# Minimum direct gaps of crystals that contain nitrogen

The table below gives the calculated minimum direct gaps of 10 crystals that contain nitrogen, obtained with PBE in PySCF. The crystal structures had been relaxed beforehand with PBEsol. Note on the columns: the mean atomic mass is taken from the formula, not calculated.

```
crystal	minimum direct gap (eV)	mean atomic mass (u)
Si3N4 (I-43d)	4.29	20.04
ScBN2 (P3m1)	2.00	20.95
NaTiCuN2 (P-4m2)	1.43	32.48
Ge3N4 (Fd-3m)	2.21	39.13
InAlN2 (Pmn2_1)	1.11	42.45
ScAl2In3N6 (P31m)	1.36	43.95
ScGa2InN4 (P3m1)	1.19	44.41
Zr3N4 (Fd-3m)	0.74	47.10
YInN2 (P-4m2)	1.52	57.94
Ca3BiN (Pm-3m)	0.27	68.64
```

Si3N4 has the largest minimum direct gap in the table (4.29 eV), and Ca3BiN the smallest minimum direct gap (0.27 eV). The minimum direct gap generally runs against the mean atomic mass: where one is higher, the other is usually smaller. Not every pair fits. YInN2 has a mean atomic mass of 57.94 u and InAlN2 one of 42.45 u, yet the minimum direct gap of YInN2 (1.52 eV) is larger than that of InAlN2 (1.11 eV).